Using r2SCAN as implemented in VASP, the band gaps were calculated for 7 crystals that contain fluorine. The results are shown below. The atomic positions and cell shapes come from an earlier relaxation with PBEsol. The mean atomic mass is taken from the formula, not computed in the calculations.

```
crystal,structure,band gap (eV),mean atomic mass (u)
NaHF2,I4/mcm,7.86,15.5
NaMgF3,cubic perovskite,6.99,20.9
BaMnAsF,P4/nmm,1.11,71.5
LiHF2,I4/mcm,8.98,11.5
Li2MnF6,P-31m,2.98,20.3
BaCuF4,Cmc2_1,0.00,46.1
KHF2,I4/mcm,7.96,19.5
```

If we order the crystals by band gap, the mean atomic mass mostly falls along the list. A case that runs against it is NaMgF3, whose band gap of 6.99 eV exceeds the 2.98 eV of Li2MnF6, while its mean atomic mass of 20.9 u is higher than the value for Li2MnF6, 20.3 u. Looking down the band gap column, the largest value belongs to LiHF2 (8.98 eV) and the smallest to BaCuF4 (0.00 eV). When one element is replaced by the one below it, the band gap does not always change the same way (LiHF2 8.98 eV, NaHF2 7.86 eV, KHF2 7.96 eV).